Electron affinity and minimum direct gap for films that contain silicon

The table below lists the electron affinity and minimum direct gap of 8 films that contain silicon, all calculated with PBEsol in VASP 6.6.1.

```
crystal             crystal structure                               film  electron affinity (eV)  minimum direct gap (eV)
Zr3Si3N6Cl2F4(010)                  –             7 Å, Cl at the surface                     3.2                     2.80
Si3Ge2Sn(010)                    Imm2                    6.0 Å, H-capped                     3.5                     1.01
TiSiC2(11-20)                     R3m                              6.3 Å                     3.5                     0.88
Si3PbC4(11-20)                   P3m1                              6.5 Å                     4.1                     0.48
SiTe2(110)                      I-42d                             20.0 Å                     4.5                     0.97
Si4Br(0001)                         –  13 Å, H-capped, Br at the surface                     4.6                     1.10
Ga2SiGeO7(010)                     Cm                             12.4 Å                     4.9                     2.88
CsRbSiI5Br(010)                  Imm2                             11.9 Å                     5.2                     0.34
```

Looking down the minimum direct gap column, the largest value belongs to Ga2SiGeO7(010) (2.88 eV) and the smallest to CsRbSiI5Br(010) (0.34 eV). For this set, the electron affinity and the minimum direct gap appear to be unrelated.